Calculated values of band gap and volume per atom are given for 9 crystals of three elements. The calculations used PBE+U+D3(BJ) in the unnamed plane-wave code.

\begin{tabular}{lrrr}
\hline
crystal & structure & band gap (eV) & volume per atom (Å³) \\
\hline
Cd2TeSe & P-4m2 & 0.49 & 31.49 \\
Zn2TeS & P-4m2 & 1.07 & 23.74 \\
Zn4TeS3 & P-43m & 1.41 & 21.62 \\
Mg5ZnSe6 & P4/mmm & 0.67 & 19.73 \\
Na3AgO2 & R-3m & 1.36 & 19.37 \\
WMoS4 & P-6m2 & 0.74 & 17.36 \\
Hf3TiO8 & Immm & 2.85 & 12.15 \\
HfTi3O8 & Immm & 2.30 & 11.09 \\
Zr3TiO8 & Pmm2 & 3.10 & 11.00 \\
\hline
\end{tabular}

On the whole, the band gap falls as the volume per atom rises. Zn4TeS3 and WMoS4 run against this: Zn4TeS3 has the larger volume per atom (21.62 Å³ against 17.36 Å³), yet its band gap is larger, 1.41 eV against 0.74 eV. The largest band gap belongs to Zr3TiO8 and the smallest band gap to Cd2TeSe.